What follows is a table of 8 single layers. The density of states near the Fermi level and work function given for each were calculated in SIESTA with LDA. The geometry of each crystal comes from an earlier relaxation with PBE+D3(BJ), which is a different method from the one used here.

| crystal | DOS within 0.2 eV of the Fermi level (states/eV per atom) | work function (eV) |
|---|---|---|
| Sc2Bi2As3I3 | 0.1 | 5.3 |
| WTe2 | 0.2 | 4.6 |
| ZrSnSe2S2 | 0.2 | 6.2 |
| HfTeS | 0.2 | 5.1 |
| ZrTe2 | 0.3 | 5.1 |
| HfVSe4 | 0.5 | 5.6 |
| HfVS4 | 0.5 | 6.0 |
| HfVTe4 | 0.6 | 5.0 |

Of all the crystals in the table, ZrSnSe2S2 has the largest work function, 6.2 eV, and WTe2 the smallest, 4.6 eV. If one sorts the table by work function, the density of states near the Fermi level shows no clear pattern along the list. It is useful to split the table. The 4 crystals that contain tellurium average 4.9 eV in work function, while the others average 5.8 eV.